For 7 point defects in crystals that contain phosphorus, the change in volume per atom, distance to the site's neighbours and substitution energy were calculated with PET-MAD-S 1.6, using UPET, and the results are collected in the table.

```
crystal	crystal structure	defect	change in volume (%)	mean distance to neighbours (Å)	substitution energy (eV)
Al3Ga3Sb2P4	Pmm2	Sn-doped, cell of 24 atoms	-0.21	2.5909	0.947
AlIn4P5	I-4	Ge-doped, cell of 30 atoms	0.95	2.5541	1.520
MoP	WC type	Cu-doped, cell of 36 atoms	0.15	2.4692	2.122
Al2SbP	Ima2	Si-doped, cell of 32 atoms	0.75	2.4384	1.767
Ga4PN3	P-43m	Se-doped, cell of 32 atoms	0.84	2.3344	0.025
B6AsP5	Cm	Se-doped, cell of 24 atoms	1.80	2.0888	1.145
LiPF6	R-3	As-doped, cell of 32 atoms	1.84	1.7395	3.009
```

In the distance to the site's neighbours column, the top value is found for Sn-doped Al3Ga3Sb2P4 and the bottom value for As-doped LiPF6, 2.5909 Å and 1.7395 Å respectively. Crystals with a larger change in volume per atom tend to have a smaller distance to the site's neighbours. The change in volume per atom of Ge-doped AlIn4P5 is larger than that of Si-doped Al2SbP, 0.95 % compared with 0.75 %, and still its distance to the site's neighbours is larger: 2.5541 Å for Ge-doped AlIn4P5, 2.4384 Å for Si-doped Al2SbP. A mean distance to the site's neighbours of 2.5278 Å is found for the 3 crystals that contain aluminium, compared with 2.1580 Å for all others.